The table below lists the calculated elastic constant C11 and mean nearest-neighbour distance of 9 crystals of space group Pa-3, obtained with PET-MAD-S 1.6 in UPET. Unlike the other columns, the mean atomic mass comes from the chemical formula, not from the calculations.

```
crystal  mean atomic mass (u)  C11 (GPa)  mean nearest-neighbour distance (Å)
HgSe2                  119.51       53.2                                2.525
PdTe2                  120.54       83.7                                2.792
PtTe2                  150.09       94.2                                2.766
ZnSe2                   74.44       95.7                                2.458
CdS2                    58.84       96.4                                2.292
NiTe2                  104.63      124.9                                2.644
FeS2                    39.99      362.9                                2.187
RuS2                    55.06      374.5                                2.251
OsS2                    84.78      442.7                                2.282
```

As a rule, though not without exceptions, a higher elastic constant C11 goes with a smaller mean nearest-neighbour distance in this table. Compare PtTe2 with HgSe2. With 94.2 GPa against 53.2 GPa, PtTe2 has the higher elastic constant C11, and still its mean nearest-neighbour distance is larger: 2.766 Å against 2.525 Å. Another exception appears with NiTe2 and ZnSe2: NiTe2 has the higher elastic constant C11 (124.9 GPa against 95.7 GPa), yet its mean nearest-neighbour distance is larger than that of ZnSe2 (2.644 Å against 2.458 Å). The series NiTe2 124.9 GPa, PdTe2 83.7 GPa, PtTe2 94.2 GPa differs in one element only, taken from successive rows of one group. Its elastic constant C11 follows no single direction. The 4 crystals that contain sulfur have a mean elastic constant C11 of 319.1 GPa. The others average 90.3 GPa.